Tabulated lattice parameter a and minimum direct gap for crystals of space group R-3m that contain iodine

For 6 crystals of space group R-3m that contain iodine, the lattice parameter a and minimum direct gap were computed with CP2K 2026.2 using PBE+D3. The values are collected in the table below. The column for mean atomic mass stands apart from the others, being derived from the formula rather than calculated.

```
crystal    a (Å)  minimum direct gap (eV)  mean atomic mass (u)
Sr2IN     4.0034                     1.91                    79
CdI2      4.2696                     2.21                   122
BaSrI2F2  4.3483                     2.69                    86
SrCdI2F2  4.1122                     2.80                    82
SrPbI2F2  4.1919                     3.10                    98
SrCaI2F2  4.1724                     3.96                    70
```

A larger lattice parameter a generally goes along with a higher mean atomic mass in this table. A comparison of BaSrI2F2 with CdI2 runs the other way. With 4.3483 Å against 4.2696 Å, the lattice parameter a of BaSrI2F2 is larger, while its mean atomic mass, 86 u against 122 u, is lower. The lattice parameter a ranges from 4.0034 Å for Sr2IN to 4.3483 Å for BaSrI2F2.